**Calculated elastic constant C11, mean nearest-neighbour distance and minimum optical phonon frequency of crystals that contain copper**

Below are the elastic constant C11, mean nearest-neighbour distance and minimum optical phonon frequency of 14 crystals that contain copper. All values were calculated at the EAM level with LAMMPS.

| crystal | C11 (GPa) | mean nearest-neighbour distance (Å) | min. optical phonon at Γ (cm⁻¹) |
|---|---|---|---|
| TiTaCu2 (Heusler) | 148 | 2.66 | 171 |
| TiAlCuPt (F-43m) | 74 | 2.70 | 121 |
| Al6CuPt (P4/mmm) | 145 | 2.76 | 109 |
| Cu2AgAu (I4/mmm) | 173 | 2.70 | 101 |
| CoNi2Cu (P3m1) | 270 | 2.50 | 86 |
| Co2Ni2Cu (R-3m) | 289 | 2.49 | 78 |
| Cu2Pb (I4/mmm) | 108 | 2.71 | 74 |
| Al2Cu5Pt (R-3m) | 174 | 2.55 | 68 |
| TiTaCu2 (P-6m2) | 99 | 2.70 | 56 |
| TiCuAg2 (P3m1) | 155 | 2.77 | 54 |
| AlCu2Pt (R3m) | 208 | 2.52 | 52 |
| Co3Cu4Pt (P3m1) | 228 | 2.51 | 38 |
| Ti2TaCu3 (P3m1) | 95 | 2.69 | 35 |
| Co5CuPt2 (P3m1) | 256 | 2.53 | 35 |

Of the crystals listed, TiCuAg2 has the largest mean nearest-neighbour distance, at 2.77 Å, while Co2Ni2Cu has the smallest, at 2.49 Å. The mean nearest-neighbour distance and the elastic constant C11 broadly move in opposite directions. Crystals with a larger mean nearest-neighbour distance mostly have a lower elastic constant C11. One departure from the trend: TiCuAg2 has a larger mean nearest-neighbour distance than Ti2TaCu3 (2.77 Å versus 2.69 Å), while its elastic constant C11 is higher (155 GPa versus 95 GPa).